### Computed band gap, effective hole mass and effective electron mass of crystals that contain gallium

The table below lists 6 crystals that contain gallium with their band gap, effective hole mass and effective electron mass. All of these values come from revPBE+D3(BJ) calculations run in Quantum ESPRESSO. Before any of this, the structures had already been relaxed with PBEsol.

```
crystal	band gap (eV)	hole mass (mₑ)	electron mass (mₑ)
AlGaInAs3 (P3m1)	0.30	0.084	0.04
AlGa2In3N6 (P31m)	0.66	0.290	0.10
AlGa2As3 (I-4m2)	0.92	0.136	0.06
Ga2CS (R3m)	0.96	0.295	0.33
GaAl3N4 (P3m1)	3.42	0.729	0.28
Ga2AsP (Pmn2_1)	0.98	0.186	0.17
```

The band gap is largest for GaAl3N4 (3.42 eV) and smallest for AlGaInAs3 (0.30 eV). The band gap and the effective electron mass mostly go up together here. Where the band gap is larger, the effective electron mass is usually larger too. Not every pair fits. For AlGa2As3 the band gap is 0.92 eV and for AlGa2In3N6 it is 0.66 eV, so AlGa2As3 is ahead there. Its effective electron mass, however, is smaller: 0.06 mₑ for AlGa2As3, 0.10 mₑ for AlGa2In3N6. Group the crystals into those that contain arsenic, 3 of them, and the others. The mean band gap is 0.73 eV for the first group and 1.68 eV for the second. One thing to remember about revPBE+D3(BJ) is that its band gaps are usually smaller than measured ones.